Calculated elastic constant C12 and density of crystals that contain caesium

For 15 crystals that contain caesium, the elastic constant C12 and density given here were obtained from SevenNet-l3i5 calculations carried out with SevenNet.

| crystal | structure | C12 (GPa) | density (g/cm³) |
|---|---|---|---|
| Cs2Pb3Bi | R-3m | 18 | 7.625 |
| CsHgF3 | cubic perovskite | 35 | 6.381 |
| CsBiF4 | R-3m | 45 | 5.681 |
| CsHfSb | P4/nmm | 14 | 5.596 |
| CsPbIF2 | P4/mmm | 28 | 5.076 |
| Cs2HgPBr6 | P4/mmm | 19 | 4.695 |
| Cs2CuPBr6 | P4/mmm | 16 | 4.473 |
| Cs2AgPBr6 | P4/mmm | 17 | 4.436 |
| CsCaF3 | cubic perovskite | 22 | 3.973 |
| Cs3LuBr6 | Fm-3m | 4 | 3.740 |
| Cs2ReCl6 | Fm-3m | 7 | 3.674 |
| Cs2LiLuCl6 | R-3m | 12 | 3.644 |
| Cs3HoBr6 | Fm-3m | 4 | 3.633 |
| Cs2RbBr3 | I4/mmm | 12 | 3.375 |
| CsRbTiCl6 | F-43m | 8 | 2.808 |

In general, a higher elastic constant C12 goes along with a higher density in this set. This is not without exceptions. CsCaF3, whose elastic constant C12 of 22 GPa is higher than that of CsHfSb (14 GPa), has a density of 3.973 g/cm³, which is lower than the 5.596 g/cm³ of CsHfSb. For the 4 crystals that contain fluorine, the mean elastic constant C12 comes to 32 GPa, and for the others to 12 GPa.